Listed below are elastic constant C44, volume per atom and longitudinal speed of sound of 11 crystals of space group P4/mmm. Every value was calculated with SevenNet-0 using SevenNet.

```
crystal    C44 (GPa)  volume per atom (Å³)  longitudinal speed of sound (km/s)
TiPd              43                  15.8                                4.60
Hf2CN            107                  12.1                                5.71
Al4Ni3Ru          64                  12.5                                6.03
NaInSe             3                  33.1                                2.29
Co6PdPt           64                  12.1                                4.44
ZrTi2NbN4         70                  10.8                                8.25
Sc3InN4          105                  11.8                                7.91
FeHgPt2            4                  16.2                                3.00
TaNbW2            46                  17.1                                4.47
TaNbCo2           15                  14.7                                4.24
TaCo2Rh           60                  13.1                                4.82
```

The elastic constant C44 and the volume per atom tend to move in opposite directions: a crystal whose elastic constant C44 is higher usually has a smaller volume per atom. Hf2CN runs against this: its elastic constant C44 is higher than that of ZrTi2NbN4 (107 GPa against 70 GPa), yet its volume per atom, 12.1 Å³, is larger than the 10.8 Å³ of ZrTi2NbN4. TaNbW2 and TaNbCo2 also go against the tendency. The elastic constant C44 of TaNbW2 is higher, 46 GPa compared with 15 GPa, but the volume per atom of TaNbW2 is larger, 17.1 Å³ compared with 14.7 Å³. Looking at the elastic constant C44 alone, the range runs from 3 GPa for NaInSe to 107 GPa for Hf2CN.